## The gap between filled and empty levels, defect formation energy and maximum shift of a host atom of point defects in crystals that contain sulfur

For this part of the work we calculated the gap between filled and empty levels, defect formation energy and maximum shift of a host atom of 16 point defects in crystals that contain sulfur, using LDA as implemented in CP2K, and the results are collected in the table below.

\begin{tabular}{lrrrrr}
\hline
crystal & crystal structure & defect & gap between filled and empty levels (eV) & defect formation energy (eV) & max. shift of a host atom (Å) \\
\hline
ZrSnS4 & P-3m1 & Zr interstitial, cell of 25 atoms & 0.00 & -2.66 & 0.38 \\
Zn2SeS & P-4m2 & S-on-Se antisite, cell of 32 atoms & 1.54 & -0.53 & 0.09 \\
Pb5TeS4 & I4/m & Te-on-S antisite, cell of 30 atoms & 0.03 & 0.66 & 0.19 \\
Sb2TeSeS & R3m & Te-on-S antisite, cell of 35 atoms & 0.31 & 0.85 & 0.15 \\
SnS2 & CdI2 type & Sn-on-S antisite, +1\% biaxial strain in the (0001) plane, cell of 27 atoms & 0.00 & 1.38 & 0.13 \\
MgZn2S3 & P3m1 & S interstitial, cell of 25 atoms & 1.89 & 1.81 & 0.94 \\
AgBiS2 & R-3m & Ag interstitial, cell of 29 atoms & 0.00 & 1.89 & 0.44 \\
SnSeS & R3m & S-on-Sn antisite (site 1 of 2), cell of 24 atoms & 0.30 & 1.96 & 0.12 \\
Pb6SeS5 & P-3m1 & S vacancy (site 3 of 3), cell of 35 atoms & 0.00 & 2.22 & 0.08 \\
FeS2 & Pnnm & Fe interstitial, cell of 25 atoms & 0.00 & 2.38 & 0.22 \\
ZnCd3S4 & Cm & S-on-Cd antisite (site 2 of 3), cell of 32 atoms & 0.89 & 2.59 & 1.62 \\
Cd6Se5S & Cm & Se vacancy (site 5 of 5), cell of 23 atoms & 0.95 & 2.64 & 0.84 \\
Zn3SeS2 & P3m1 & Zn interstitial, cell of 37 atoms & 0.63 & 3.04 & 0.23 \\
PbSnS2 & Amm2 & Sn-on-S antisite (1-fold site), cell of 24 atoms & 0.00 & 3.07 & 0.15 \\
MoSeS & P-6m2 & S vacancy, cell of 23 atoms & 0.00 & 3.67 & 0.04 \\
MgSc2S4 & spinel & Mg vacancy, cell of 27 atoms & 0.00 & 5.11 & 0.06 \\
\hline
\end{tabular}

The highest defect formation energy in the table belongs to the Mg vacancy in MgSc2S4 (5.11 eV), and the lowest to the Zr interstitial in ZrSnS4 (-2.66 eV). No consistent trend links the gap between filled and empty levels to the defect formation energy across these crystals. The defects are neutral, and their energies refer to atoms exchanged with the pure elements.